The table lists the mean nearest-neighbour distance and effective hole mass of 8 crystals that contain selenium. All values were calculated with PBE+D3(BJ) in the unnamed code.

```
crystal               mean nearest-neighbour distance (Å)  hole mass (mₑ)
AlGa2In3Se3S3 (Cm)                                  2.490           0.280
Ga9In3TeSe2S9 (P31m)                                2.435           0.351
In2Se3 (Pnma)                                       2.610           0.620
Ga2TeSe (P-6m2)                                     2.511           0.145
ZrHfSe2S2 (P3m1)                                    2.590           0.332
GaInSe2 (R3m)                                       2.570           0.125
W2MoSeS5 (Cm)                                       2.416           0.683
Sn2SeS3 (P-3m1)                                     2.612           0.765
```

Sn2SeS3 has the largest effective hole mass, 0.765 mₑ. GaInSe2 has the smallest effective hole mass, 0.125 mₑ. Here, knowing the mean nearest-neighbour distance says little about the effective hole mass.